## Fermi velocity and density of states near the Fermi level across crystals that contain nickel

The numbers below are calculated, not measured. They give Fermi velocity and density of states near the Fermi level for 9 crystals that contain nickel, from WC runs in FLEUR MaX-R8.1. The structures were relaxed with PBE before these calculations. The mean atomic mass follows from the formula alone. The calculations don't give it.

<table>
<tr><th>crystal</th><th>mean Fermi velocity (×10⁵ m/s)</th><th>mean atomic mass (u)</th><th>DOS within 0.2 eV of the Fermi level (states/eV per atom)</th></tr>
<tr><td>CoNiCuPt (P4mm)</td><td>3.0</td><td>94.06</td><td>1.02</td></tr>
<tr><td>NiIrRu2 (P-6m2)</td><td>3.7</td><td>113.26</td><td>1.11</td></tr>
<tr><td>FeNi (P4/mmm)</td><td>4.5</td><td>57.27</td><td>0.64</td></tr>
<tr><td>Ni2CuRu (P-6m2)</td><td>3.1</td><td>70.50</td><td>1.12</td></tr>
<tr><td>Mn2CoNi (Pmm2)</td><td>2.1</td><td>56.88</td><td>1.45</td></tr>
<tr><td>Fe3Ni (Cu3Au type)</td><td>2.7</td><td>56.56</td><td>1.32</td></tr>
<tr><td>TiAl2Ni (I4/mmm)</td><td>2.2</td><td>40.13</td><td>1.06</td></tr>
<tr><td>Ni2CuMo (P-6m2)</td><td>3.4</td><td>69.22</td><td>0.95</td></tr>
<tr><td>NiAuBi2 (P-3m1)</td><td>6.0</td><td>168.41</td><td>0.48</td></tr>
</table>

For Fermi velocity, NiAuBi2 is at the top with 6.0 ×10⁵ m/s. Mn2CoNi is at the bottom with 2.1 ×10⁵ m/s. Crystals with a higher Fermi velocity mostly have a lower density of states near the Fermi level. It's a tendency, not a rule. It doesn't hold for every pair. NiIrRu2 has a Fermi velocity of 3.7 ×10⁵ m/s and CoNiCuPt one of 3.0 ×10⁵ m/s. Still, the density of states near the Fermi level of NiIrRu2 (1.11 states/eV per atom) is higher than that of CoNiCuPt (1.02 states/eV per atom).